### Results for crystals of space group R-3m: minimum direct gap, maximum zone-centre phonon frequency without LO shift and formation energy

The table below lists the minimum direct gap, maximum zone-centre phonon frequency without LO shift and formation energy of 9 crystals of space group R-3m, which I calculated with r2SCAN in the unnamed code.

| crystal | minimum direct gap (eV) | max. phonon at Γ, no LO shift (cm⁻¹) | formation energy (eV/atom) |
|---|---|---|---|
| Si5PbN8 | 1.56 | 902.40 | -0.4839 |
| Si5GeN8 | 3.05 | 954.93 | -0.9071 |
| SnPb6S7 | 0.48 | 237.11 | -0.6503 |
| Sc4GaN5 | 1.73 | 683.11 | -1.7763 |
| NaYO2 | 5.16 | 485.69 | -3.0518 |
| Li5NCl2 | 2.68 | 667.12 | -1.2744 |
| HfSn3S8 | 1.15 | 337.12 | -0.7960 |
| Sc2GaIn2N5 | 2.20 | 645.64 | -0.8436 |
| MgS2 | 1.43 | 522.39 | -1.0253 |

The formation energy and the minimum direct gap tended to move in opposite directions: where the formation energy was higher, the minimum direct gap was mostly smaller. This did not hold for Si5GeN8 compared with Sc4GaN5. With a higher formation energy of -0.9071 eV/atom against -1.7763 eV/atom, Si5GeN8 still had a larger minimum direct gap, 3.05 eV against 1.73 eV. Si5PbN8 and HfSn3S8 broke the trend as well: Si5PbN8 had the higher formation energy (-0.4839 eV/atom against -0.7960 eV/atom), yet its minimum direct gap was larger than that of HfSn3S8 (1.56 eV against 1.15 eV). The formation energy ranged from -3.0518 eV/atom for NaYO2 up to -0.4839 eV/atom for Si5PbN8.